The Fermi velocities of crystals of the Cu3Au type

My calculations with r2SCAN+rVV10 in VASP gave the Fermi velocities of the 13 crystals of the Cu3Au type shown in the table. The mean atomic mass follows from the formula of each crystal and was not obtained from the calculations.

```
crystal  mean atomic mass (u)  mean Fermi velocity (×10⁵ m/s)
ZrHg3                     173                           4.011
HgPd3                     130                           3.594
YPd3                      102                           4.695
ZrRh3                     100                           4.638
Mn3Pt                      90                           3.462
NbZn3                      72                           5.803
Mn3Sn                      71                           3.254
ZnCu3                      64                          10.847
Ti3Ag                      63                           1.627
Ni3Ge                      62                           1.516
FeNi3                      58                           3.662
MnFe3                      56                           4.189
ZrAl3                      43                           7.523
```

Of all the crystals in the table, ZnCu3 has the highest Fermi velocity (10.847 ×10⁵ m/s) and Ni3Ge the lowest (1.516 ×10⁵ m/s). For these crystals, knowing the Fermi velocity does not tell me much about the mean atomic mass. Although the Fermi velocity of HgPd3 (3.594 ×10⁵ m/s) hardly differs from that of FeNi3 (3.662 ×10⁵ m/s), the mean atomic mass is 130 u in one case and 58 u in the other.